The following table gives calculated values of the mean nearest-neighbour distance and formation energy for 10 crystals that contain carbon. All calculations were carried out with PBEsol in VASP.

| crystal | structure | mean nearest-neighbour distance (Å) | formation energy (eV/atom) |
|---|---|---|---|
| Zr2TaC3 | P-3m1 | 2.28 | -0.8789 |
| AlC2N | Pmm2 | 1.66 | 0.3415 |
| Al8C4S3O | R3m | 1.99 | -0.6132 |
| Nb3Si5Ge4C4 | Pm | 2.12 | 0.0838 |
| Ti2W2CN | I-4m2 | 2.03 | -0.6128 |
| Ta6CN5 | P2/m | 2.18 | -1.0153 |
| Sn3C5 | P-43m | 1.84 | 1.1406 |
| ZrTi2CN2 | P3m1 | 2.16 | -1.5754 |
| Hf8C3N3 | Cm | 2.23 | -1.3110 |
| Hf3Ti3CN5 | P2/m | 2.16 | -1.7873 |

Among the crystals of the table, Sn3C5 had the highest formation energy, at 1.1406 eV/atom, and Hf3Ti3CN5 the lowest, at -1.7873 eV/atom. The formation energy and the mean nearest-neighbour distance largely ran against each other: a higher formation energy usually came with a smaller mean nearest-neighbour distance. An exception was found in Zr2TaC3 and Hf3Ti3CN5. Although the formation energy was higher for Zr2TaC3 (-0.8789 eV/atom) than for Hf3Ti3CN5 (-1.7873 eV/atom), the mean nearest-neighbour distance of Zr2TaC3 was larger: 2.28 Å against 2.16 Å. Averaged over the 3 crystals that contain titanium, the formation energy came to -1.3252 eV/atom, against -0.3218 eV/atom for the remaining crystals.